Listed here are 13 crystals that contain magnesium together with their volume per atom, effective hole mass, band gap and effective electron mass, each obtained from an LDA calculation in VASP 6.6.1.

| crystal | volume per atom (Å³) | hole mass (mₑ) | band gap (eV) | electron mass (mₑ) |
|---|---|---|---|---|
| MgHfAl2O6 (R32) | 9.1 | 0.8 | 3.9 | 0.503 |
| Mg2PtO4 (Imma) | 10.8 | 1.5 | 1.0 | 0.695 |
| Mg2SiGeN4 (P2_1) | 11.0 | 1.6 | 3.6 | 0.327 |
| Mg8S3O5 (C2) | 15.5 | 0.9 | 1.3 | 0.317 |
| MgS (rock salt) | 16.9 | 0.5 | 2.7 | 0.343 |
| MgZn2S3 (Imm2) | 19.7 | 0.4 | 2.5 | 0.197 |
| MgZn3HgS5 (R3m) | 20.4 | 0.5 | 0.9 | 0.150 |
| MgS (P4_2/mnm) | 22.9 | 4.3 | 3.3 | 0.265 |
| MgZnGe2As4 (I-4) | 23.1 | 0.1 | 0.3 | 0.034 |
| Mg2Cd2SeS3 (Pmm2) | 23.8 | 0.5 | 1.6 | 0.175 |
| MgCd4SeS4 (I-4m2) | 24.2 | 0.3 | 1.1 | 0.127 |
| Mg3Zn5Te2Se6 (P1) | 24.5 | 0.3 | 1.2 | 0.125 |
| Mg5CdTe3S3 (P3m1) | 26.9 | 0.3 | 0.7 | 0.184 |

- Crystals with a larger effective electron mass mostly have a smaller volume per atom.
- Mg5CdTe3S3 goes against this trend. Its effective electron mass is larger than that of MgZnGe2As4, 0.184 mₑ against 0.034 mₑ. Yet its volume per atom is larger, 26.9 Å³ against 23.1 Å³.
- The 3 crystals that contain oxygen have a mean volume per atom of 11.8 Å³, and the others one of 21.3 Å³.
- The volume per atom is largest for Mg5CdTe3S3 and smallest for MgHfAl2O6, with values of 26.9 Å³ and 9.1 Å³.